## Table of shear modulus, Poisson's ratio and bulk modulus for crystals of three elements

The table below lists the shear modulus, Poisson's ratio and bulk modulus of 17 crystals of three elements. All values were calculated with MACE-MPA-0 in MACE 0.3.16.

| crystal | structure | shear modulus (GPa) | Poisson's ratio | bulk modulus (GPa) |
|---|---|---|---|---|
| In3Sb2P | Cmcm | 17 | 0.321 | 40.8 |
| LiAlS2 | P3m1 | 18 | 0.314 | 43.4 |
| YAlAu | half-Heusler | 21 | 0.353 | 64.1 |
| TiCdPd2 | P4/mmm | 32 | 0.360 | 104.4 |
| Ga3InP4 | Cm | 39 | 0.285 | 76.9 |
| Pd6SiGe2 | P3 | 42 | 0.370 | 147.3 |
| Fe2CoNi | Pmmm | 50 | 0.346 | 146.9 |
| TiFe2Pd | P4mm | 51 | 0.348 | 149.3 |
| YAlN2 | P-6m2 | 56 | 0.314 | 131.3 |
| Zn12WMo | R-3m | 62 | 0.294 | 130.5 |
| VWO4 | P2_1/c | 69 | 0.300 | 149.2 |
| Ta2NbN5 | Cmc2_1 | 78 | 0.337 | 211.5 |
| MnFe2Co | Pmmm | 83 | 0.284 | 164.7 |
| TaCo6W | P-6m2 | 110 | 0.304 | 244.3 |
| MgSiO3 | R32 | 117 | 0.260 | 205.2 |
| FePt2Mo | P4/mmm | 122 | 0.292 | 251.9 |
| Zr5CN4 | I4/m | 150 | 0.245 | 243.9 |

Across most of the table, the crystals with a higher shear modulus are also the ones with a higher bulk modulus. Pd6SiGe2 and Zn12WMo are one counterexample. The shear modulus of Zn12WMo (62 GPa) is higher than that of Pd6SiGe2 (42 GPa), but the bulk modulus of Zn12WMo (130.5 GPa) is lower than that of Pd6SiGe2 (147.3 GPa). Looking at the shear modulus column, Zr5CN4 comes out on top with 150 GPa and In3Sb2P at the bottom with 17 GPa.